The table below lists the mean nearest-neighbour distance and band gap of 10 single layers that contain chlorine, all calculated with r2SCAN in the unnamed plane-wave code.

| crystal | mean nearest-neighbour distance (Å) | band gap (eV) |
|---|---|---|
| TaAsCl | 2.588 | 0.00 |
| YZrCl2 | 2.700 | 0.00 |
| CoPd5Cl2 | 2.609 | 0.00 |
| TiClO | 2.136 | 0.00 |
| TiCl3 | 2.424 | 0.62 |
| Co2Br3Cl3 | 2.307 | 1.65 |
| Zr8IBrN8Cl6 | 2.323 | 2.24 |
| PbICl | 3.023 | 3.12 |
| MgZnCl4 | 2.474 | 5.33 |
| AlCl3 | 2.327 | 6.31 |

Within this set, knowing the band gap of a crystal says little about its mean nearest-neighbour distance.